### Crystals that contain barium: minimum direct gap, density, minimum optical phonon frequency and formation energy

Calculated with PW91 in SIESTA: minimum direct gap, density, minimum optical phonon frequency and formation energy of 7 crystals that contain barium.

```json
[
  {"crystal": "KBaI3", "structure": "P4/mbm", "minimum direct gap (eV)": 3.48, "density (g/cm³)": 3.33, "min. optical phonon at Γ (cm⁻¹)": -37.2, "formation energy (eV/atom)": -1.900},
  {"crystal": "Ba2ZrSnO6", "structure": "Fm-3m", "minimum direct gap (eV)": 3.47, "density (g/cm³)": 6.45, "min. optical phonon at Γ (cm⁻¹)": 103.3, "formation energy (eV/atom)": -2.961},
  {"crystal": "BaZr2SnO6", "structure": "Pmm2", "minimum direct gap (eV)": 3.13, "density (g/cm³)": 5.90, "min. optical phonon at Γ (cm⁻¹)": 59.0, "formation energy (eV/atom)": -3.073},
  {"crystal": "BaZr2PbO6", "structure": "Pmm2", "minimum direct gap (eV)": 3.47, "density (g/cm³)": 6.88, "min. optical phonon at Γ (cm⁻¹)": 49.6, "formation energy (eV/atom)": -3.101},
  {"crystal": "BaTiO3", "structure": "cubic perovskite", "minimum direct gap (eV)": 1.89, "density (g/cm³)": 5.96, "min. optical phonon at Γ (cm⁻¹)": -226.4, "formation energy (eV/atom)": -3.303},
  {"crystal": "BaCaTi2O6", "structure": "P4mm", "minimum direct gap (eV)": 1.97, "density (g/cm³)": 4.86, "min. optical phonon at Γ (cm⁻¹)": 78.2, "formation energy (eV/atom)": -3.359},
  {"crystal": "Ba2SrHf3O9", "structure": "P4/mmm", "minimum direct gap (eV)": 3.83, "density (g/cm³)": 7.88, "min. optical phonon at Γ (cm⁻¹)": 46.7, "formation energy (eV/atom)": -3.530}
]
```

103.3 cm⁻¹ for Ba2ZrSnO6 is the highest minimum optical phonon frequency listed. The lowest is -226.4 cm⁻¹, for BaTiO3. Sorting by minimum optical phonon frequency does not bring out any clear order in formation energy.

The table lists imaginary phonon frequencies as negative numbers. Any such value shows that the structure is not stable in this form. Such calculations leave open whether all of these crystals can be made. Some of them exist only on paper.